Results for crystals of space group Cm: band gap and formation energy

The values in this table were calculated, not taken from elsewhere: band gap and formation energy for 20 crystals of space group Cm, from PBEsol runs in VASP 6.6.1.

\begin{tabular}{lrr}
\hline
crystal & band gap (eV) & formation energy (eV/atom) \\
\hline
Si7GeSnC3 & 0.000 & 0.27 \\
Sn7C & 0.000 & 0.42 \\
Ga2In4SbAs2P3 & 0.000 & -0.19 \\
Al6GaSbAs6 & 1.016 & -0.36 \\
BaSrBi2O6 & 0.154 & -1.93 \\
Al2Ga2GeO8 & 2.989 & -2.37 \\
AlGa9In2N12 & 1.512 & -0.57 \\
In3AgAu2Sn6 & 0.000 & -0.07 \\
In5Sb2P3 & 0.000 & -0.12 \\
VSi5SnC5 & 0.000 & 0.19 \\
CuAu2Sn3 & 0.000 & -0.16 \\
GaAl3N4 & 3.456 & -1.29 \\
Si8Ge3C5 & 0.000 & 0.20 \\
MgZn2Si2GeP6 & 0.000 & -0.16 \\
YSc3InN5 & 0.661 & -1.56 \\
Y3Sc2AlN6 & 0.181 & -1.74 \\
ZrSiGeN4 & 0.186 & -0.74 \\
Ga4P3F3 & 1.920 & -1.20 \\
MnCdTe2 & 0.925 & -0.16 \\
Ba2Sr2CaO5 & 2.314 & -2.75 \\
\hline
\end{tabular}

The formation energy and the band gap tended to move in opposite directions: where the formation energy was higher, the band gap was mostly smaller. AlGa9In2N12 and BaSrBi2O6 did not fit this. The formation energy of AlGa9In2N12 was higher (−0.57 eV/atom against −1.93 eV/atom), but its band gap was larger, 1.512 eV against 0.154 eV. Al6GaSbAs6 and Y3Sc2AlN6 broke the trend as well: Al6GaSbAs6 had the higher formation energy (−0.36 eV/atom against −1.74 eV/atom), yet its band gap was larger than that of Y3Sc2AlN6 (1.016 eV against 0.181 eV). Averaged over the 6 crystals that contain gallium, the band gap was 1.815 eV. For the others the mean was 0.316 eV.